Record of electron affinity and minimum direct gap for films that contain selenium

This entry records the electron affinity and minimum direct gap of 7 films that contain selenium. The values came from HSE06@PBE calculations run in GPAW. Structures used here came from an earlier relaxation with PBEsol.

| crystal | crystal structure | film | electron affinity (eV) | minimum direct gap (eV) |
|---|---|---|---|---|
| MgCd2HgSe4(010) | Cm | 4.3 Å | 3.6 | 2.7 |
| GeSe(11-20) | R3m | 7.8 Å | 3.9 | 1.2 |
| MgSe(11-20) | wurtzite | 10.5 Å | 3.1 | 3.7 |
| LiBiTeSe(100) | Pmn2_1 | 4.4 Å | 3.4 | 1.8 |
| Nb2SeCO2(100) | P2_1 | 5.4 Å | 3.6 | 2.1 |
| CaSeO4(001) | I4_1/a | 5.8 Å | 3.3 | 5.7 |
| Zn4TeSe2S(11-20) | P3m1 | 4.0 Å | 2.8 | 3.8 |

The table showed a tendency for the minimum direct gap to be smaller in crystals whose electron affinity was larger. Against this tendency, the minimum direct gap of MgCd2HgSe4(010) (2.7 eV) was larger than that of LiBiTeSe(100) (1.8 eV), even though MgCd2HgSe4(010) had the larger electron affinity (3.6 eV against 3.4 eV). CaSeO4(001) came out with the largest minimum direct gap (5.7 eV), while GeSe(11-20) had the smallest minimum direct gap (1.2 eV).